## Crystals of three elements and their calculated maximum zone-centre phonon frequency without LO shift and band gap

The maximum zone-centre phonon frequency without LO shift and band gap of 9 crystals of three elements were calculated with rev-vdW-DF2, using CP2K, and are collected in the table. The mean atomic mass requires no calculation, since it is fixed by the chemical formula.

| crystal | structure | mean atomic mass (u) | max. phonon at Γ, no LO shift (cm⁻¹) | band gap (eV) |
|---|---|---|---|---|
| CaBrCl | Cmmm | 51.8 | 236.23 | 4.7 |
| YAl2N3 | Immm | 30.8 | 646.27 | 1.3 |
| B2SbP | R3m | 43.6 | 745.57 | 0.4 |
| LiAlTe2 | R3m | 72.3 | 403.93 | 0.3 |
| ZnHgS2 | P3m1 | 82.5 | 314.12 | 0.3 |
| SrSnS3 | R3m | 60.5 | 272.81 | 0.2 |
| Hg5Te4Se | I4/mmm | 159.2 | 131.76 | 0.0 |
| AlInBi2 | P-4m2 | 139.9 | 265.14 | 0.0 |
| ZrHfSe4 | I-4m2 | 97.6 | 204.04 | 0.0 |

The data show a tendency for the maximum zone-centre phonon frequency without LO shift to be lower in crystals whose mean atomic mass is higher. Comparing ZnHgS2 with CaBrCl gives a counterexample. The mean atomic mass of ZnHgS2 (82.5 u) exceeds that of CaBrCl (51.8 u), while the maximum zone-centre phonon frequency without LO shift of ZnHgS2 (314.12 cm⁻¹) is higher than that of CaBrCl (236.23 cm⁻¹). Among the entries, the highest maximum zone-centre phonon frequency without LO shift belongs to B2SbP, at 745.57 cm⁻¹, and the lowest to Hg5Te4Se, at 131.76 cm⁻¹.